Using HSE06 in the unnamed plane-wave code, the maximum zone-centre phonon frequency without LO shift, Poisson's ratio, mean nearest-neighbour distance and formation energy were calculated for 7 crystals of space group P6_3/mmc, and the results are tabulated below.

| crystal | max. phonon at Γ, no LO shift (cm⁻¹) | Poisson's ratio | mean nearest-neighbour distance (Å) | formation energy (eV/atom) |
|---|---|---|---|---|
| CdWN2 | 718.77 | 0.32 | 2.188 | -0.0292 |
| Al3Rh | 396.70 | 0.31 | 2.494 | -0.8030 |
| Ta2Al3Ir | 543.33 | 0.25 | 2.623 | -0.6871 |
| Ta2Al3Pt | 537.81 | 0.24 | 2.626 | -0.7428 |
| Nb2Al3Ni | 539.83 | 0.21 | 2.560 | -0.5912 |
| Ta2Al3Ni | 551.75 | 0.21 | 2.574 | -0.5465 |
| LaZnSi | 327.13 | 0.19 | 2.718 | -0.7174 |

- The Poisson's ratio of CdWN2 is the highest in the table, at 0.32, and that of LaZnSi the lowest, at 0.19.
- Where the mean nearest-neighbour distance is larger, the Poisson's ratio is mostly lower.
- For Ta2Al3Ir and Nb2Al3Ni the order is different: Ta2Al3Ir has the larger mean nearest-neighbour distance (2.623 Å versus 2.560 Å), while its Poisson's ratio (0.25) is higher than that of Nb2Al3Ni (0.21).